# Table of electron affinity, ionisation energy and band gap for films that contain gallium

Below are 18 films that contain gallium. For each one the electron affinity, ionisation energy and band gap were calculated with HSE06@PBE, using GPAW. Before these calculations, the structures had been relaxed with PBEsol.

```
crystal,crystal structure,film,electron affinity (eV),ionisation energy (eV),band gap (eV)
Y2AlGaN4(010),Cm,7.0 Å,1.833,4.407,2.574
AlGa4As5(100),Imm2,8.1 Å,3.774,5.410,1.636
GaAs(11-20),wurtzite,8.0 Å,3.537,5.527,1.990
Ga2In2AsP2N(11-20),–,"8 Å, N at the surface",3.975,5.657,1.682
AlGaSbP(11-20),R3m,4.1 Å,3.393,5.708,2.315
GaAgTe2(110),I-42d,6.7 Å,4.294,5.709,1.415
AlGa2P2N(100),Imm2,3.6 Å,3.751,5.716,1.965
GaP(110),zinc blende,15.4 Å,3.990,5.737,1.746
Ga3As2P(100),Pmn2_1,4.0 Å,3.423,5.753,2.330
GaAlAs2(11-20),P3m1,6.0 Å,4.307,5.763,1.456
GaInTe5(100),I-4,15.9 Å,4.230,5.774,1.544
GaAgTeSe(010),Cc,8.6 Å,3.798,5.881,2.084
Al2GaAsP2(11-20),P3m1,7.8 Å,4.018,5.899,1.881
Al2GaInP4(11-20),P3m1,9.8 Å,3.674,5.912,2.237
GaAlN2(100),Pmn2_1,4.7 Å,3.445,6.338,2.893
Ga3InN4(010),Cm,6.5 Å,4.089,6.424,2.335
Ga2SeS2(010),Cc,13.1 Å,4.233,6.674,2.441
GaAl3N4(010),Cm,6.3 Å,2.934,6.768,3.834
```

The electron affinity ranges from 1.833 eV for Y2AlGaN4(010) to 4.307 eV for GaAlAs2(11-20). Crystals with a larger electron affinity mostly have a smaller band gap.

Compare Ga2SeS2(010) and AlGa4As5(100). The electron affinity is larger for Ga2SeS2(010), 4.233 eV against 3.774 eV. Still, the band gap of Ga2SeS2(010) is larger, 2.441 eV against 1.636 eV. The tendency fails for Ga3InN4(010) and AlGa2P2N(100) too. For Ga3InN4(010), the electron affinity is 4.089 eV. For AlGa2P2N(100), it is 3.751 eV. So Ga3InN4(010) has the larger electron affinity. But the band gap of Ga3InN4(010) is 2.335 eV, and that of AlGa2P2N(100) is 1.965 eV. The band gap of Ga3InN4(010) is therefore larger. On average, the electron affinity is 3.338 eV for the crystals that contain nitrogen, of which there are 6. It is 3.889 eV for the rest.